Density of states near the Fermi level and Fermi velocity for crystals of space group F-43m

This page gathers density of states near the Fermi level and Fermi velocity for 11 crystals of space group F-43m. None of these numbers are measured. They come from LDA calculations run in FLEUR MaX-R8.1. The geometries come from an earlier relaxation with r2SCAN. We list the mean atomic mass for reference. It is obtained from the formula alone.

```
crystal   mean atomic mass (u)  DOS within 0.2 eV of the Fermi level (states/eV per atom)  mean Fermi velocity (×10⁵ m/s)
LiYbRhSb                101.17                                                      4.228                            0.57
TaAlAgRu                104.22                                                      0.949                            2.54
MnCoAuGe                 95.87                                                      0.985                            2.95
LiScAuSn                 91.89                                                      0.567                            3.94
NbAlCuPt                 94.63                                                      0.608                            4.03
TaAlNiAg                 93.62                                                      0.538                            4.35
TaAlCuPt                116.64                                                      0.497                            4.65
MnCoRhGe                 72.35                                                      0.375                            4.65
MnCoIrGe                 94.68                                                      0.338                            4.70
LiZnAuSn                 97.00                                                      0.252                           10.34
InCu2Ag                  87.45                                                      0.271                           12.76
```

The highest density of states near the Fermi level in the table belongs to LiYbRhSb (4.228 states/eV per atom). The lowest density of states near the Fermi level belongs to LiZnAuSn (0.252 states/eV per atom). Crystals with a higher density of states near the Fermi level tend to have a lower Fermi velocity, though not in every case.

The tendency does not hold for MnCoAuGe and TaAlAgRu. The density of states near the Fermi level of MnCoAuGe is 0.985 states/eV per atom and that of TaAlAgRu is 0.949 states/eV per atom, but the Fermi velocity of MnCoAuGe (2.95 ×10⁵ m/s) is higher than that of TaAlAgRu (2.54 ×10⁵ m/s). The 3 crystals that contain lithium have a mean density of states near the Fermi level of 1.682 states/eV per atom. For the others the mean is 0.570 states/eV per atom.